Here we collect the Debye temperature, elastic constant C44 and estimated Vickers hardness of 6 crystals of space group P-4m2 that contain phosphorus. Every value was calculated with PET-MAD-S 1.6+D3(BJ), using UPET 0.3.1.

| crystal | elastic Debye temperature (K) | C44 (GPa) | estimated Vickers hardness (GPa) |
|---|---|---|---|
| B2PN | 1278 | 244.40 | 31.12 |
| GaInP2 | 346 | 52.76 | 5.99 |
| In4SbAsP2 | 240 | 34.88 | 3.85 |
| GaIn2As2P | 280 | 42.97 | 4.88 |
| In2SbP | 228 | 32.04 | 3.64 |
| GaIn5P6 | 304 | 44.93 | 5.01 |

Here the Debye temperature and the elastic constant C44 put the crystals in the very same order, from first to last. Of all the crystals in the table, B2PN has the highest elastic constant C44 at 244.40 GPa, while In2SbP has the lowest elastic constant C44 at 32.04 GPa.